### Computed change in volume per atom, maximum gap near the Fermi level and distance to the site's neighbours for a set of boron-doped crystals

The table below lists the change in volume per atom, maximum gap near the Fermi level and distance to the site's neighbours of 11 boron-doped crystals. All values were calculated with PBEsol in VASP.

| crystal | crystal structure | defect | change in volume (%) | max. gap near the Fermi level (eV) | mean distance to neighbours (Å) |
|---|---|---|---|---|---|
| AlPO4 | I-4 | B-doped, cell of 30 atoms | −9.2 | 5.9 | 1.4657 |
| GaAl3N4 | P3m1 | B-doped, cell of 32 atoms | −3.6 | 3.2 | 1.6649 |
| SiGeO4 | Cmmm | B-doped, cell of 24 atoms | 1.7 | 3.0 | 1.9726 |
| Ge3N4 | I-43d | B-doped, cell of 28 atoms | −3.7 | 1.9 | 1.5975 |
| TiSiO4 | Cmmm | B-doped, cell of 24 atoms | 2.0 | 1.5 | 2.0262 |
| ZnSnO3 | R-3 | B-doped, cell of 40 atoms | 1.0 | 1.2 | 2.1993 |
| TiSiC2 | R3m | B-doped, cell of 28 atoms | 1.1 | 0.8 | 2.0741 |
| ZnCdSe2 | P-4m2 | B-doped, cell of 32 atoms | −1.4 | 0.6 | 2.1193 |
| ZnCdTe2 | P3m1 | B-doped, +1.5% biaxial strain in the (0001) plane, cell of 36 atoms | −1.0 | 0.5 | 2.3923 |
| Si15Ge | Amm2 | B-doped, cell of 32 atoms | −2.9 | 0.4 | 2.0760 |
| Si3Ge2 | R-3m | B-doped, cell of 30 atoms | −2.8 | 0.3 | 2.1169 |

- In most cases, a crystal whose maximum gap near the Fermi level is larger has a distance to the site's neighbours that is smaller.
- The tendency does not hold for every pair. Compare B-doped ZnSnO3 and B-doped Si15Ge: B-doped ZnSnO3 has the larger maximum gap near the Fermi level (1.2 eV against 0.4 eV), while its distance to the site's neighbours is larger (2.1993 Å against 2.0760 Å).
- The maximum gap near the Fermi level ranges from 0.3 eV for B-doped Si3Ge2 to 5.9 eV for B-doped AlPO4.
- If we separate the 4 crystals that contain oxygen from the rest, we find an average maximum gap near the Fermi level of 2.9 eV for this group and 1.1 eV for the remaining crystals.